**Comparing crystals that contain potassium by band gap and density**

This page gives calculated band gap and density for 7 crystals that contain potassium. The calculations were done in the unnamed code at the r2SCAN level.

| crystal | band gap (eV) | density (g/cm³) |
|---|---|---|
| KTaO2 (P6_3/mmc) | 1.53 | 8.351 |
| KN3 (I4/mcm) | 0.00 | 1.169 |
| RbKBa6 (P-6m2) | 0.00 | 2.776 |
| K2Ag2SiGeO6 (C2) | 1.73 | 4.686 |
| KBa4Sb3O (I4/mcm) | 1.31 | 4.869 |
| KTi2BiO6 (I-42m) | 2.50 | 6.216 |
| RbKNb2O6 (P4/mmm) | 1.90 | 5.200 |

In terms of density, KN3 sits at the low end with 1.169 g/cm³ and KTaO2 at the high end with 8.351 g/cm³. On the whole, the density and the band gap go up together: a higher density tends to come with a larger band gap. The trend breaks for KTaO2 and RbKNb2O6. KTaO2 has a density of 8.351 g/cm³ and RbKNb2O6 one of 5.200 g/cm³, yet the band gap is 1.53 eV for KTaO2 and 1.90 eV for RbKNb2O6, so smaller for KTaO2.